The Debye temperature, elastic constant C13 and bulk modulus shown here were calculated for 15 crystals of four elements with UPET at the PET-MAD-S 1.6 level.

| crystal | structure | elastic Debye temperature (K) | C13 (GPa) | bulk modulus (GPa) |
|---|---|---|---|---|
| BaIn2AgIr | I4mm | 176.9 | 55.11 | 59.81 |
| Mg4Hg2Te3Se3 | P3m1 | 178.1 | 28.63 | 41.69 |
| MgCdHgSe3 | P3m1 | 181.9 | 32.63 | 47.62 |
| La2InAu2Ge | P3m1 | 183.1 | 58.53 | 72.61 |
| Mg2Cd4HgSe7 | R3m | 189.9 | 33.18 | 48.19 |
| In4SbAs2P | P3m1 | 231.9 | 31.62 | 54.53 |
| YGaAg2H8 | I-4 | 274.8 | 42.43 | 50.26 |
| Be2SiSnSb4 | I-4 | 289.3 | 39.07 | 55.85 |
| Al2GaSb2As | I-4m2 | 294.1 | 41.51 | 55.47 |
| NaLuSeS | I4_1md | 305.2 | 19.74 | 53.80 |
| LiAlGeO4 | I-4 | 479.2 | 58.11 | 63.73 |
| Zr2Hf2AsC3 | R-3m | 505.6 | 114.53 | 184.61 |
| TaNb3WC5 | R3m | 529.9 | 205.52 | 266.97 |
| ZrHfVN3 | P3m1 | 577.1 | 158.57 | 232.28 |
| Hf2NbVN4 | P-6m2 | 613.9 | 102.46 | 265.38 |

At 205.52 GPa, the elastic constant C13 of TaNb3WC5 is the highest in the table. At 19.74 GPa, that of NaLuSeS is the lowest. Most crystals with a higher bulk modulus also have a higher elastic constant C13, with some exceptions. The trend does not always hold. NaLuSeS has a higher bulk modulus than MgCdHgSe3 (53.80 GPa against 47.62 GPa), yet its elastic constant C13 is lower: 19.74 GPa compared with 32.63 GPa. A further case is In4SbAs2P against Mg2Cd4HgSe7. Although In4SbAs2P has the higher bulk modulus (54.53 GPa versus 48.19 GPa), its elastic constant C13 is lower, at 31.62 GPa compared with 33.18 GPa for Mg2Cd4HgSe7. A mean elastic constant C13 of 125.19 GPa holds for the 3 crystals that contain hafnium. The rest average 53.84 GPa. TaNb3WC5 and Hf2NbVN4 nearly match in bulk modulus (266.97 GPa and 265.38 GPa), whereas their elastic constants C13 stand clearly apart at 205.52 GPa and 102.46 GPa.